A table of maximum atomic spin moments for crystals of space group Fm-3m

The table gives calculated maximum atomic spin moments for 12 crystals of space group Fm-3m. The calculations were done in SIESTA at the PBEsol level. The geometries were relaxed first, using r2SCAN, and then kept fixed for these calculations. Only the mean atomic mass is not a calculated result here. It follows from the formula alone.

| crystal | mean atomic mass (u) | max. spin moment of an atom (μB) |
|---|---|---|
| CoPt7 | 178.06 | 2.1 |
| Ba2NbFeO6 | 51.94 | 4.0 |
| CsIn2MoF6 | 57.25 | 2.4 |
| Ba2InOsO6 | 67.57 | 1.8 |
| AlFe6SnC2 | 50.48 | 1.6 |
| K2ReBr6 | 82.65 | 2.3 |
| Ba2WMoO6 | 65.04 | 1.0 |
| Ba2FeMoO6 | 52.24 | 3.7 |
| KIn2MoF6 | 47.87 | 2.5 |
| Ba2TaFeO6 | 60.74 | 4.0 |
| La2MnAlSe6 | 83.36 | 3.5 |
| Ba2AlOsO6 | 58.79 | 1.5 |

We split the table into the 4 crystals that contain iron and the others. The mean maximum atomic spin moment is 3.3 μB for the first group and 2.1 μB for the second. We looked for a link between the mean atomic mass and the maximum atomic spin moment, but in this table there is no clear one.